**Mean nearest-neighbour distance and density, computed for crystals that contain antimony**

Calculations with PBE+D3(BJ) in VASP 6.6.1 gave the mean nearest-neighbour distance and density of 16 crystals that contain antimony shown in the table. Mean atomic mass is derived from the formula, not from the calculations.

```
crystal             mean nearest-neighbour distance (Å)  density (g/cm³)  mean atomic mass (u)
TaMo2SbO11 (R3m)                                 1.8088             4.77                 44.71
Mg2BiSbN4 (I-4m2)                                2.2799             7.32                 54.42
ScCuSbCl (R3m)                                   2.6240             5.09                 66.43
SbP (Aem2)                                       2.4655             5.28                 76.37
VSbSe4 (P-6m2)                                   2.6528             6.07                 81.43
SnSbF (P-6m2)                                    2.7934             7.05                 86.49
Al2In2Sb3As (Cmm2)                               2.6151             4.98                 90.48
InSbSe3 (C2/m)                                   2.7657             6.15                 94.70
GaIn2SbAs2 (I-4m2)                               2.6111             5.52                 95.16
AuSbAsCl (P3m1)                                  2.5326             7.01                107.28
BiSb3Te3SeS2 (Cm)                                2.8926             6.46                110.02
Sb8TeSe3 (P3m1)                                  2.9097             6.60                111.55
BiSb2AsTe3Se3 (Pm)                               2.8721             6.72                114.71
BaSb2 (Pa-3)                                     2.9457             4.75                126.95
BaSb2 (P2_1/m)                                   3.1281             6.16                126.95
BiSb5Te9 (Cm)                                    3.0358             6.84                131.08
```

Of all entries, BaSb2 (P2_1/m) has the largest mean nearest-neighbour distance, at 3.1281 Å, and TaMo2SbO11 the smallest, at 1.8088 Å. A higher mean atomic mass mostly goes with a larger mean nearest-neighbour distance. The tendency does not hold for AuSbAsCl compared with VSbSe4. Although AuSbAsCl has the higher mean atomic mass (107.28 u, against 81.43 u for VSbSe4), its mean nearest-neighbour distance of 2.5326 Å is smaller than the 2.6528 Å of VSbSe4. The tendency also fails for GaIn2SbAs2 relative to SnSbF. With mean atomic mass values of 95.16 u and 86.49 u, GaIn2SbAs2 has the higher mean atomic mass, whereas its mean nearest-neighbour distance of 2.6111 Å is smaller than the value of 2.7934 Å for SnSbF.